Table of minimum direct gap, density and volume per atom for crystals of three elements

This table holds minimum direct gap, density and volume per atom for 15 crystals of three elements. The values come from PBEsol+D3(BJ) calculations run in the unnamed plane-wave code.

| crystal | minimum direct gap (eV) | density (g/cm³) | volume per atom (Å³) |
|---|---|---|---|
| Mg2Al2Se5 (P-3m1) | 1.3 | 4.17 | 22.013 |
| AlAuS2 (P6_3/mmc) | 1.6 | 6.51 | 18.382 |
| AlCuS2 (P6_3/mmc) | 1.5 | 3.64 | 17.639 |
| W2SeS3 (C2/m) | 1.4 | 8.79 | 17.082 |
| WMoS4 (P-6m2) | 1.7 | 6.88 | 16.412 |
| Sn2CO6 (C222) | 1.8 | 3.96 | 16.081 |
| SrSnO3 (cubic perovskite) | 2.5 | 6.43 | 13.135 |
| KNbO3 (P4mm) | 2.4 | 4.76 | 12.549 |
| Si2N2O (Cmc2_1) | 5.1 | 2.83 | 11.748 |
| Mg2SnO4 (spinel) | 2.1 | 4.96 | 11.073 |
| AlAgO2 (P6_3/mmc) | 2.7 | 6.46 | 10.721 |
| ScGaO3 (R32) | 4.0 | 5.16 | 10.466 |
| AlCuO2 (P6_3/mmc) | 2.5 | 5.25 | 9.696 |
| Mg2SiO4 (spinel) | 5.1 | 3.61 | 9.240 |
| Mg2ZnO3 (P-3m1) | 3.3 | 4.85 | 9.238 |

Of the crystals in the table, 10 contain oxygen. Their mean minimum direct gap is 3.1 eV, and that of the others is 1.5 eV. The minimum direct gap and the volume per atom tend to move in opposite directions: a larger minimum direct gap usually comes with a smaller volume per atom. Si2N2O and AlCuO2 go against this. The minimum direct gap is 5.1 eV for Si2N2O and 2.5 eV for AlCuO2, while the volume per atom is 11.748 Å³ for Si2N2O and 9.696 Å³ for AlCuO2, so Si2N2O has the larger volume per atom despite its larger minimum direct gap.